## Elastic constant C13 and bulk modulus for a set of crystals of space group R-3m

For 12 crystals of space group R-3m, the elastic constant C13 and bulk modulus were calculated with MACE 0.3.16 at the MACE-MPA-0 level and are given in the table.

\begin{tabular}{lrr}
\hline
crystal & C13 (GPa) & bulk modulus (GPa) \\
\hline
Hf4WC5 & 193.26 & 312.1 \\
InCo4Ni2Sb & 102.06 & 169.9 \\
La2AgAu4Sn & 59.54 & 69.2 \\
Zn2TeSe & 40.38 & 58.6 \\
AlGaAg2O4 & 66.64 & 147.1 \\
Zn2Al3InO8 & 97.65 & 171.5 \\
Hf2V2WC5 & 224.81 & 317.4 \\
Cd7Se5S2 & 44.12 & 60.8 \\
BaPbO2 & 28.84 & 38.7 \\
SrCaO2 & 49.69 & 92.4 \\
Zr4Ti2NbN7 & 198.39 & 262.3 \\
GeSn & 38.17 & 48.3 \\
\hline
\end{tabular}

There is a tendency for the bulk modulus to be higher in crystals whose elastic constant C13 is higher. This does not hold for InCo4Ni2Sb and Zn2Al3InO8: InCo4Ni2Sb has the higher elastic constant C13 of the two, 102.06 GPa compared with 97.65 GPa, while its bulk modulus of 169.9 GPa is lower than the 171.5 GPa of Zn2Al3InO8. The highest bulk modulus in the table is that of Hf2V2WC5, 317.4 GPa, and the lowest is that of BaPbO2, 38.7 GPa.